This page collects calculated longitudinal speed of sound and phonon-limited resistivity at 300 K for 8 crystals of space group Cmmm that contain tungsten. The calculations used PBEsol in the unnamed plane-wave code.

| crystal | longitudinal speed of sound (km/s) | resistivity from phonons at 300 K (μΩ cm) |
|---|---|---|
| WMoSi2Ge2 | 6.80 | 17.78 |
| NbAl6W | 6.76 | 68.35 |
| NbWSi2Ge2 | 6.62 | 14.19 |
| TaAl6W | 6.21 | 48.22 |
| TaWSi2Ge2 | 6.17 | 13.19 |
| Co2WMo | 6.03 | 7.15 |
| NbW | 5.14 | 4.40 |
| TaW3 | 4.97 | 4.60 |

In this table, phonon-limited resistivity at 300 K and longitudinal speed of sound tend to rise together. Compare NbAl6W (phonon-limited resistivity at 300 K 68.35 μΩ cm, longitudinal speed of sound 6.76 km/s) with WMoSi2Ge2 (phonon-limited resistivity at 300 K 17.78 μΩ cm, longitudinal speed of sound 6.80 km/s). Here the crystal with the higher phonon-limited resistivity at 300 K has the lower longitudinal speed of sound. The highest phonon-limited resistivity at 300 K in the table belongs to NbAl6W, at 68.35 μΩ cm. The lowest belongs to NbW, at 4.40 μΩ cm.